**Table of minimum direct gaps for crystals of two elements**

Calculations with PBE+SOC in FLEUR give the minimum direct gaps of 7 crystals of two elements. The table collects the results. The crystal structures had been relaxed beforehand with PBEsol. One column differs in kind. The mean atomic mass follows from the formula and is not a calculated result.

| crystal | structure | mean atomic mass (u) | minimum direct gap (eV) |
|---|---|---|---|
| GeTe | R3m | 100 | 0.49 |
| ZnTe | wurtzite | 96 | 1.06 |
| ZnSe | wurtzite | 72 | 1.26 |
| Mg3P2 | P-3m1 | 27 | 1.84 |
| CaBr2 | Pnnm | 67 | 4.44 |
| LuF3 | P-3m1 | 58 | 6.60 |
| SrF2 | fluorite | 42 | 7.13 |

The minimum direct gap and the mean atomic mass tend to move in opposite directions. Where the minimum direct gap is larger, the mean atomic mass is mostly lower. LuF3 is an exception. Its minimum direct gap is larger than that of Mg3P2 (6.60 eV against 1.84 eV). Yet its mean atomic mass, 58 u, is higher than that of Mg3P2, 27 u.